Computed band gaps for a set of crystals that contain oxygen

The band gaps in this table belong to 11 crystals that contain oxygen and result from calculations with optB86b-vdW in VASP 6.6.1. All calculations use geometries relaxed beforehand with PBEsol. The column with the mean atomic mass follows from the formula and does not depend on the calculations.

```json
[
  {"crystal": "Ti3NbO8", "structure": "C2/m", "band gap (eV)": 0.000, "mean atomic mass (u)": 30.37},
  {"crystal": "VAlO3", "structure": "R-3", "band gap (eV)": 0.000, "mean atomic mass (u)": 25.18},
  {"crystal": "Ta2SO4", "structure": "C2/m", "band gap (eV)": 0.000, "mean atomic mass (u)": 65.42},
  {"crystal": "Ba3Bi2O6", "structure": "I4/mmm", "band gap (eV)": 0.395, "mean atomic mass (u)": 84.18},
  {"crystal": "Na3MnAsCO7", "structure": "P2_1/m", "band gap (eV)": 1.137, "mean atomic mass (u)": 24.83},
  {"crystal": "CaSn2PbO6", "structure": "P4/mmm", "band gap (eV)": 1.620, "mean atomic mass (u)": 58.07},
  {"crystal": "Na6WSiO8", "structure": "P2", "band gap (eV)": 3.065, "mean atomic mass (u)": 29.87},
  {"crystal": "TiSiO4", "structure": "P321", "band gap (eV)": 3.604, "mean atomic mass (u)": 23.32},
  {"crystal": "Sr2ZrSnO6", "structure": "C2/m", "band gap (eV)": 4.020, "mean atomic mass (u)": 48.12},
  {"crystal": "ZrO2", "structure": "P4_2/nmc", "band gap (eV)": 4.076, "mean atomic mass (u)": 41.07},
  {"crystal": "Zr3HfO8", "structure": "I-42m", "band gap (eV)": 4.190, "mean atomic mass (u)": 48.35}
]
```

In this table the mean atomic mass does not follow the band gap in any clear way. Averaged over the 3 crystals that contain zirconium, the band gap comes to 4.095 eV. The other crystals give a mean of 1.228 eV.